We calculate the minimum direct gaps of 8 crystals that contain oxygen with G0W0@PBEsol, using VASP, and collect the results in the table below. The crystal structures stem from an earlier relaxation with rev-vdW-DF2. The mean atomic mass does not come from the calculations. It follows from the formula.

```
crystal	structure	mean atomic mass (u)	minimum direct gap (eV)
NaPO3	R3m	20	6.17
TiGeO4	P-4m2	31	3.33
MgCdO2	P4/nmm	42	2.54
ZrGeO4	P-4m2	38	2.25
GePbO2	P4mm	78	2.21
ZnGeSn2O4	Cm	55	1.96
CdSn3O4	Cm	67	1.30
In2Ge2O5	P-3m1	51	0.74
```

NaPO3 has the largest minimum direct gap in the table (6.17 eV), and In2Ge2O5 has the smallest minimum direct gap (0.74 eV). Sorting by minimum direct gap, we find that the mean atomic mass mostly falls as the minimum direct gap rises. GePbO2 departs from this tendency. Its minimum direct gap is larger than that of In2Ge2O5 (2.21 eV against 0.74 eV), but its mean atomic mass is higher (78 u against 51 u). Close values of the minimum direct gap (2.25 eV for ZrGeO4, 2.21 eV for GePbO2) do not bring close values of the mean atomic mass, which are 38 u and 78 u.